Calculated band gap and mean nearest-neighbour distance of single layers

Here we give the band gap and mean nearest-neighbour distance of 15 single layers. The values come from vdW-DF-cx calculations in SIESTA 5.4.2.

```
crystal    band gap (eV)  mean nearest-neighbour distance (Å)
TiSe2              0.000                               2.5672
WMoTe2S2           1.101                               2.5296
TaIN               0.000                               2.3548
HfMoSe4            0.000                               2.6004
NiSnBr4            0.420                               2.6490
ZrMo2S6            0.000                               2.4487
TiS2               0.000                               2.4234
GaN                2.332                               1.8550
CdCl2              4.194                               2.6492
MnBi2Te4           0.840                               2.9944
SnBiSbTe4          0.806                               3.0937
In2Te3             0.000                               2.9463
AgSiF6             0.000                               1.7769
BP                 0.947                               1.8787
ZrWS4              0.000                               2.4574
```

No clear pattern connects the mean nearest-neighbour distance with the band gap in this table. Compare NiSnBr4 with CdCl2. Their mean nearest-neighbour distance is close, 2.6490 Å and 2.6492 Å. But the band gap is 0.420 eV for NiSnBr4 and 4.194 eV for CdCl2. The mean nearest-neighbour distance is largest for SnBiSbTe4 (3.0937 Å) and smallest for AgSiF6 (1.7769 Å).